This table gives calculated Young's modulus, refractive index and minimum direct gap for 19 crystals of space group F-43m. The method is PBEsol, and the calculations were done in VASP 6.6.1.

<table>
<tr><th>crystal</th><th>Young's modulus (GPa)</th><th>long-wavelength refractive index</th><th>minimum direct gap (eV)</th></tr>
<tr><td>HfSiO4</td><td>63</td><td>1.5</td><td>4.918</td></tr>
<tr><td>HfGeO4</td><td>52</td><td>1.5</td><td>4.646</td></tr>
<tr><td>SiCO4</td><td>188</td><td>1.5</td><td>5.855</td></tr>
<tr><td>BeMoO4</td><td>74</td><td>1.6</td><td>4.243</td></tr>
<tr><td>Na4WMoO8</td><td>78</td><td>1.7</td><td>4.582</td></tr>
<tr><td>Li6PIO5</td><td>92</td><td>1.8</td><td>5.276</td></tr>
<tr><td>TiCO4</td><td>96</td><td>1.8</td><td>3.820</td></tr>
<tr><td>CsRbPtCl6</td><td>18</td><td>1.8</td><td>1.885</td></tr>
<tr><td>MgSc4ZnO8</td><td>195</td><td>2.1</td><td>3.537</td></tr>
<tr><td>SrCaOsH6</td><td>90</td><td>2.1</td><td>2.507</td></tr>
<tr><td>BaNaNbSnO6</td><td>243</td><td>2.2</td><td>3.394</td></tr>
<tr><td>SrLaTiAlO6</td><td>301</td><td>2.3</td><td>2.865</td></tr>
<tr><td>CaMgFeH6</td><td>124</td><td>2.3</td><td>1.514</td></tr>
<tr><td>Si5CN8</td><td>533</td><td>2.4</td><td>1.984</td></tr>
<tr><td>ZrSi5N8</td><td>351</td><td>2.5</td><td>3.420</td></tr>
<tr><td>TiSi5N8</td><td>444</td><td>2.6</td><td>3.174</td></tr>
<tr><td>TiSi4GeN8</td><td>424</td><td>2.6</td><td>3.113</td></tr>
<tr><td>Si7GeC8</td><td>426</td><td>2.7</td><td>1.329</td></tr>
<tr><td>Si7SnC8</td><td>388</td><td>2.8</td><td>1.346</td></tr>
</table>

Among these crystals, Si5CN8 has the highest Young's modulus (533 GPa) and CsRbPtCl6 the lowest Young's modulus (18 GPa). Crystals with a higher refractive index tend to have a higher Young's modulus as well. Not every crystal fits. CsRbPtCl6 has the higher refractive index (1.8, against 1.5 for SiCO4) but the lower Young's modulus (18 GPa, against 188 GPa). Crystals that contain nitrogen, 4 in all, average 438 GPa in Young's modulus, against 162 GPa for the rest.